Calculated ionisation energy, minimum direct gap and electron affinity of single layers

Listed below are 8 single layers with their ionisation energy, minimum direct gap and electron affinity, as computed with HISS in the unnamed plane-wave code. Structural relaxation preceded these calculations and was performed with HSE06+D3.

```
crystal  ionisation energy (eV)  minimum direct gap (eV)  electron affinity (eV)
GeSbTe3                    5.38                     1.84                    3.99
Bi2Te3                     5.87                     1.89                    4.38
YSiTe3                     6.47                     2.14                    4.55
NbBr2O                     6.75                     2.58                    4.41
SiS2                       7.42                     3.43                    4.68
Ga2SnI6                    6.73                     3.44                    3.40
CaCl2O4                    6.37                     5.78                    0.65
HfW2O8                    10.90                     6.30                    4.69
```

The minimum direct gap is largest for HfW2O8, at 6.30 eV, and smallest for GeSbTe3, at 1.84 eV. Crystals with a higher ionisation energy generally have a larger minimum direct gap as well.

Although NbBr2O has a higher ionisation energy than CaCl2O4 (6.75 eV and 6.37 eV), its minimum direct gap of 2.58 eV is smaller than the 5.78 eV of CaCl2O4. The 3 crystals that contain tellurium have a mean minimum direct gap of 1.96 eV, the others a mean of 4.31 eV. YSiTe3 and CaCl2O4 differ little in ionisation energy, 6.47 eV compared with 6.37 eV, but considerably in minimum direct gap, 2.14 eV compared with 5.78 eV.